## Gap between filled and empty levels and maximum atomic spin moment of point defects in crystals that contain lanthanum

I calculated the gap between filled and empty levels and maximum atomic spin moment of 9 point defects in crystals that contain lanthanum with WC. The program used was SIESTA 5.4.2. The results are collected in the table. These calculations start from structures that had already been relaxed with PBE.

```
crystal	crystal structure	defect	gap between filled and empty levels (eV)	max. spin moment of an atom (μB)
La3Al2GaO9	P-3m1	Al vacancy, cell of 44 atoms	0.0	0.380
La2O3	P-3m1	Ba-doped, cell of 30 atoms	0.0	0.089
LaZnPO	P4/nmm	Zn vacancy, −2.4% biaxial strain in the (001) plane, cell of 31 atoms	0.0	0.000
LaClO	P4/nmm	S-doped, cell of 24 atoms	0.2	0.633
LaSc2AlO6	R3	Sn-doped, cell of 40 atoms	0.3	0.329
LaCl3	P6_3/m	S-doped, cell of 24 atoms	0.6	0.788
Sr2LaFeO6	R-3	Ba-doped, cell of 30 atoms	0.6	2.443
LaAlO3	I4/mcm	F interstitial, cell of 41 atoms	1.2	0.443
La2CrAlO6	R-3	La-on-Al antisite, cell of 40 atoms	1.4	2.642
```

When the maximum atomic spin moment is larger, the gap between filled and empty levels is usually larger too. Comparing S-doped LaCl3 and the F interstitial in LaAlO3 shows an exception. The maximum atomic spin moment is larger for S-doped LaCl3 (0.788 μB) than for the F interstitial in LaAlO3 (0.443 μB). The gap between filled and empty levels, however, is smaller for S-doped LaCl3 (0.6 eV) than for the F interstitial in LaAlO3 (1.2 eV). The 4 crystals that contain aluminium have a mean gap between filled and empty levels of 0.7 eV. The other crystals have a mean gap between filled and empty levels of 0.3 eV.